# Calculated formation energy, bulk modulus, mean nearest-neighbour distance and elastic constant C13 of crystals of space group R3m that contain sulfur

All entries are calculated values: the formation energy, bulk modulus, mean nearest-neighbour distance and elastic constant C13 of 9 crystals of space group R3m that contain sulfur, computed with MACE-MPA-0 using MACE 0.3.16.

```json
[
  {"crystal": "Hg4Te2SeS", "formation energy (eV/atom)": -0.16, "bulk modulus (GPa)": 38, "mean nearest-neighbour distance (Å)": 2.73, "C13 (GPa)": 23.28},
  {"crystal": "GeSnTeS", "formation energy (eV/atom)": -0.24, "bulk modulus (GPa)": 35, "mean nearest-neighbour distance (Å)": 2.80, "C13 (GPa)": 25.74},
  {"crystal": "CrAgSeS", "formation energy (eV/atom)": -0.41, "bulk modulus (GPa)": 69, "mean nearest-neighbour distance (Å)": 2.47, "C13 (GPa)": 57.68},
  {"crystal": "Pb4TeSeS2", "formation energy (eV/atom)": -0.51, "bulk modulus (GPa)": 44, "mean nearest-neighbour distance (Å)": 3.08, "C13 (GPa)": 34.60},
  {"crystal": "Zn4HgSeS4", "formation energy (eV/atom)": -0.64, "bulk modulus (GPa)": 61, "mean nearest-neighbour distance (Å)": 2.39, "C13 (GPa)": 37.32},
  {"crystal": "Mg2Hg2SeS3", "formation energy (eV/atom)": -0.74, "bulk modulus (GPa)": 50, "mean nearest-neighbour distance (Å)": 2.52, "C13 (GPa)": 32.27},
  {"crystal": "ZnS", "formation energy (eV/atom)": -0.82, "bulk modulus (GPa)": 69, "mean nearest-neighbour distance (Å)": 2.36, "C13 (GPa)": 38.14},
  {"crystal": "SrCaTeS", "formation energy (eV/atom)": -1.89, "bulk modulus (GPa)": 41, "mean nearest-neighbour distance (Å)": 3.04, "C13 (GPa)": 25.46},
  {"crystal": "RbLuSO", "formation energy (eV/atom)": -2.27, "bulk modulus (GPa)": 63, "mean nearest-neighbour distance (Å)": 2.60, "C13 (GPa)": 29.46}
]
```

Averaged over the 4 crystals that contain tellurium, the bulk modulus is 40 GPa. For the remaining crystals the mean is 62 GPa. A higher elastic constant C13 is, for most entries, accompanied by a higher bulk modulus. The trend does not hold for Pb4TeSeS2 and RbLuSO. Although the elastic constant C13 of Pb4TeSeS2, 34.60 GPa, is higher than that of RbLuSO, 29.46 GPa, the bulk modulus of Pb4TeSeS2 (44 GPa) is lower than that of RbLuSO (63 GPa).